Using WC in GPAW, we calculated the band gaps of 10 crystals that contain oxygen, and the results are collected in the table below. Each structure had first been relaxed with r2SCAN, a separate method from that used for the calculations themselves. The mean atomic mass in the table is not a calculated result, but follows directly from each formula.

| crystal | structure | band gap (eV) | mean atomic mass (u) |
|---|---|---|---|
| Al2CdS2O2 | Imma | 1.06 | 37.5 |
| HfTiPb2O6 | P4/mmm | 1.63 | 73.7 |
| LuBiO4 | C2/c | 0.61 | 74.7 |
| GeO2 | P3_221 | 3.47 | 34.9 |
| WGeO4 | Pnna | 1.22 | 53.4 |
| LaScAl2O6 | P-3m1 | 3.51 | 33.4 |
| InAuO2 | R-3m | 0.00 | 85.9 |
| GaCuO2 | R-3m | 0.91 | 41.3 |
| NbPb2O4 | I4/mmm | 0.00 | 81.6 |
| BiFeO3 | R3c | 0.00 | 62.6 |

The mean atomic mass and the band gap pull in opposite directions for most of these crystals, a higher mean atomic mass generally coming with a smaller band gap. The comparison of HfTiPb2O6 with GaCuO2 goes against the trend. With 73.7 u to 41.3 u, HfTiPb2O6 has the higher mean atomic mass, but with 1.63 eV to 0.91 eV, its band gap is the larger of the two. Another pair that goes against the trend is LuBiO4 and BiFeO3. Although LuBiO4 has a higher mean atomic mass (74.7 u, against 62.6 u for BiFeO3), its band gap is larger: 0.61 eV as opposed to 0.00 eV.